I calculated the volume per atom, bulk modulus and transverse speed of sound of 8 crystals of 5 elements with SevenNet-0 in SevenNet and list the results in the table below. The mean atomic mass in the table is not a result of the calculations but follows directly from each formula.

```
crystal        structure  volume per atom (Å³)  bulk modulus (GPa)  mean atomic mass (u)  transverse speed of sound (km/s)
ZrHfSiGeO8         I-4m2                11.600              199.96                 41.54                               3.8
Li2MgPbP2O8          P-3                11.204               84.02                 31.09                               3.0
Ti4Pb2ClO9F           Cm                14.166               92.94                 47.31                               2.5
ScFeBiSbO6            R3                13.740               51.86                 52.75                               2.2
BaSr2PbHF7            Pm                18.002               50.73                 54.48                               2.2
Ga2CuAgTe3Se          P1                28.422               44.05                 96.58                               1.5
Ba2SrCaCu4Bi4       C2/m                28.974               38.09                124.37                               1.4
Ag2HgGeSe2S2        Fmm2                25.803               45.09                 88.88                               1.3
```

Across the table, the bulk modulus and the mean atomic mass broadly move in opposite directions. An exception is found for ZrHfSiGeO8 and Li2MgPbP2O8: the bulk modulus of ZrHfSiGeO8 is higher (199.96 GPa against 84.02 GPa), yet its mean atomic mass is higher (41.54 u against 31.09 u).